For 10 films with (100) faces that contain oxygen, the following table gives the minimum direct gap and electron affinity as calculated with HSE06@PBE in GPAW 26.7.0. We use crystal structures that were relaxed beforehand with r2SCAN.

```
crystal      crystal structure    film  minimum direct gap (eV)  electron affinity (eV)
ZrO2(100)             P4_2/nmc  10.8 Å                      5.4                     1.6
HfO2(100)             I4_1/amd   4.0 Å                      6.2                     2.4
TaAlO4(100)               C2/m  11.6 Å                      5.9                     2.9
ZrHfO4(100)               Cmmm  13.7 Å                      5.6                     3.0
Ga2O3(100)                C2/m  17.9 Å                      3.9                     4.4
GeSnO4(100)              I-4m2   7.8 Å                      3.7                     4.8
In2O3(100)                C2/m   5.8 Å                      2.1                     5.3
GeO2(100)                 Pbcn   8.6 Å                      3.8                     6.2
ZrGeO4(100)               Cmmm  13.1 Å                      2.8                     6.2
SnO2(100)               rutile  12.1 Å                      3.1                     6.3
```

HfO2(100) has the largest minimum direct gap in the table, 6.2 eV, and In2O3(100) has the smallest, 2.1 eV. On the whole, the minimum direct gap falls as the electron affinity rises, with some exceptions.

TaAlO4(100) and ZrO2(100) go against this tendency: TaAlO4(100) has the larger electron affinity (2.9 eV against 1.6 eV), yet its minimum direct gap is larger (5.9 eV against 5.4 eV). SnO2(100) and In2O3(100) form a further exception: SnO2(100) has the larger electron affinity (6.3 eV against 5.3 eV), yet its minimum direct gap of 3.1 eV is larger than the 2.1 eV of In2O3(100).